## Effective electron mass, minimum direct gap and effective hole mass in crystals with the rock-salt structure

Here we compare effective electron mass, minimum direct gap and effective hole mass for 6 crystals with the rock-salt structure. The values come from calculations with rSCAN, run in Quantum ESPRESSO. All structures come from an earlier relaxation with r2SCAN.

```
crystal  electron mass (mₑ)  minimum direct gap (eV)  hole mass (mₑ)
AgCl                  0.279                      3.5             0.7
CaO                   0.565                      4.6             0.9
NaBr                  0.320                      4.8             1.0
KBr                   0.379                      4.9             1.4
NaCl                  0.398                      5.9             1.3
LiCl                  0.465                      7.1             1.2
```

Crystals with a larger effective hole mass mostly have a larger minimum direct gap as well. The trend is not strict. Not every crystal fits. KBr has a larger effective hole mass than LiCl (1.4 mₑ against 1.2 mₑ), but a smaller minimum direct gap (4.9 eV against 7.1 eV). LiCl has the largest minimum direct gap in the table, at 7.1 eV. AgCl has the smallest minimum direct gap, at 3.5 eV.